Below are the band gaps of 6 crystals that contain sulfur. We calculated them with r2SCAN, using Quantum ESPRESSO. Before these calculations, each crystal structure had been relaxed with PBEsol. Unlike the other values, the mean atomic mass is simply worked out from the formula.

```
crystal    structure  band gap (eV)  mean atomic mass (u)
BeS      zinc blende          3.573                    21
Hf2SN2          Immm          2.132                    83
Ba3Y2S6       I4/mmm          1.984                    71
KCu3S2          C2/m          0.831                    49
ZnHgS2          P3m1          0.746                    83
CoMo2S4         C2/m          0.000                    54
```

Sorting by mean atomic mass does not sort by band gap. In this set they seem unrelated. BeS has the largest band gap in the table, at 3.573 eV. CoMo2S4 has the smallest band gap, at 0.000 eV.